Titanium-doped crystals that contain tellurium and their substitution energy, distance to the site's neighbours and change in volume per atom

Calculations with UPET at the PET-OMat-S level have now been completed for 7 titanium-doped crystals that contain tellurium, and the table gives their substitution energy, distance to the site's neighbours and change in volume per atom.

| crystal | crystal structure | defect | substitution energy (eV) | mean distance to neighbours (Å) | change in volume (%) |
|---|---|---|---|---|---|
| Mo3Te4 | R-3 | Ti-doped, cell of 28 atoms | -0.474 | 2.887 | 0.8 |
| Mg2AlAgTe4 | I-42m | Ti-doped, cell of 40 atoms | 0.414 | 2.689 | 0.4 |
| GaInAg2Te4 | I-4 | Ti-doped, cell of 40 atoms | -0.172 | 2.667 | 0.2 |
| ScTe | NiAs type | Ti-doped, +1% biaxial strain in the (0001) plane, cell of 36 atoms | 1.223 | 2.893 | -0.4 |
| HfTe2 | Fd-3m | Ti-doped, cell of 48 atoms | 0.524 | 2.826 | -0.8 |
| GeTe | R3m | Ti-doped, cell of 32 atoms | -0.279 | 2.936 | -1.6 |
| Sn2TeS3 | Ima2 | Ti-doped, cell of 24 atoms | -2.219 | 2.594 | -1.6 |

No clear connection between substitution energy and change in volume per atom appears in these results. Here the defects carry no charge, and the energies assume exchange of atoms with the pure elements.